# Table of formation energy, density of states near the Fermi level, volume per atom and density for crystals that contain platinum

The table below gives the formation energy, density of states near the Fermi level, volume per atom and density of 11 crystals that contain platinum, calculated with PBE in the unnamed code.

| crystal | structure | formation energy (eV/atom) | DOS within 0.2 eV of the Fermi level (states/eV per atom) | volume per atom (Å³) | density (g/cm³) |
|---|---|---|---|---|---|
| YPt2SnP | P4/nmm | −0.84 | 0.4 | 19.902 | 10.49 |
| Al4Ni3Pt | Pm | −0.67 | 0.4 | 13.050 | 7.62 |
| PtIrSiGe | Pm | −0.55 | 0.1 | 15.615 | 12.97 |
| Pd3PtSi3Ge | Pm | −0.54 | 0.3 | 15.540 | 8.97 |
| Pt2SiGe | P2_1 | −0.42 | 0.2 | 16.898 | 12.06 |
| Co3PtSi3Ge | R3 | −0.40 | 0.5 | 12.201 | 9.00 |
| PtGe2 | Pnnm | −0.34 | 0.4 | 18.244 | 10.33 |
| InPt5As | P4/mmm | −0.33 | 0.2 | 16.834 | 16.42 |
| MnPtTe2 | P-3m1 | −0.13 | 0.6 | 22.318 | 9.40 |
| Fe2NiPt | P2/m | −0.07 | 0.9 | 12.786 | 11.87 |
| Pt8PI | P-4 | 0.09 | 0.4 | 16.876 | 16.91 |

- The volume per atom ranges from 12.201 Å³ for Co3PtSi3Ge to 22.318 Å³ for MnPtTe2.
- There is no evident connection between the density and the volume per atom among these crystals.
- The density of a crystal equals its mean atomic mass over its volume per atom. If the mass is given in u and the volume in Å³, a factor of 1.6605 converts the quotient to g/cm³.
- For Pt2SiGe and Fe2NiPt, the density hardly differs (12.06 g/cm³ against 11.87 g/cm³), while the volume per atom differs clearly (16.898 Å³ against 12.786 Å³).